# Results for point defects in crystals that contain carbon: change in volume per atom, substitution energy and distance to the site's neighbours

Below are calculated values of change in volume per atom, substitution energy and distance to the site's neighbours for 9 point defects in crystals that contain carbon. All calculations used MACE-MPA-0 in MACE 0.3.16.

\begin{tabular}{lrrrrr}
\hline
crystal & crystal structure & defect & change in volume (\%) & substitution energy (eV) & mean distance to neighbours (Å) \\
\hline
Hf4C3N & Pm-3m & P-doped, cell of 32 atoms & 2.2 & 1.16 & 2.44 \\
Si3C & P3m1 & Al-doped, cell of 32 atoms & 8.0 & 1.65 & 2.39 \\
Al6C3N2 & R-3m & Si-doped, cell of 33 atoms & 4.4 & 4.73 & 2.38 \\
TaVC2 & R-3m & Nb-doped, cell of 28 atoms & 0.2 & 0.29 & 2.22 \\
MoC & WC type & W-doped, cell of 36 atoms & 0.0 & -0.07 & 2.19 \\
Ti4Al2BC & P-3m1 & O-doped, cell of 32 atoms & -0.8 & -3.33 & 2.14 \\
Si5C & P2/m & As-doped, cell of 24 atoms & 6.1 & -1.07 & 2.05 \\
VSiC2 & P3m1 & P-doped, cell of 48 atoms & -0.7 & 0.48 & 1.83 \\
Th3B2C3 & P2/m & O-doped, cell of 32 atoms & -1.1 & -1.40 & 1.34 \\
\hline
\end{tabular}

- The distance to the site's neighbours ranges from 1.34 Å for O-doped Th3B2C3 to 2.44 Å for P-doped Hf4C3N.
- Most crystals with a larger distance to the site's neighbours also show a higher substitution energy.
- P-doped Hf4C3N departs from the tendency relative to Si-doped Al6C3N2: a larger distance to the site's neighbours (2.44 Å against 2.38 Å) with a lower substitution energy (1.16 eV against 4.73 eV).

Each defect is neutral, and its energy is taken with respect to the pure elements as the source or sink of atoms.